Crystals that contain platinum compared by volume per atom and Fermi velocity

The table below lists the volume per atom and Fermi velocity of 12 crystals that contain platinum, all calculated with r2SCAN in VASP.

\begin{tabular}{lrrr}
\hline
crystal & structure & volume per atom (Å³) & mean Fermi velocity (×10⁵ m/s) \\
\hline
HgPtSi & half-Heusler & 19.52 & 8.701 \\
HfPt2Sn & Heusler & 17.99 & 6.900 \\
CdPtS2 & P4/mmm & 17.91 & 9.601 \\
PtAs & NiAs type & 17.81 & 6.638 \\
ScInPt2 & Heusler & 17.61 & 8.011 \\
Mg2GaPt & F-43m & 15.99 & 10.595 \\
PtSi & rock salt & 15.82 & 10.080 \\
Pt2SiGe & P4/mmm & 15.59 & 6.907 \\
PdPt & R-3m & 15.11 & 3.515 \\
PtRuW2 & Pmm2 & 15.02 & 4.411 \\
PtIrSi & half-Heusler & 14.98 & 11.154 \\
FePt & R-3m & 13.99 & 4.566 \\
\hline
\end{tabular}

- No crystal in the table exceeds PtIrSi in Fermi velocity (11.154 ×10⁵ m/s), and none falls below PdPt (3.515 ×10⁵ m/s).
- Knowing the Fermi velocity of a crystal here tells us little about its volume per atom.
- Split the table into the 4 crystals that contain silicon and the rest. The mean Fermi velocity is 9.210 ×10⁵ m/s in the first group and 6.780 ×10⁵ m/s in the second.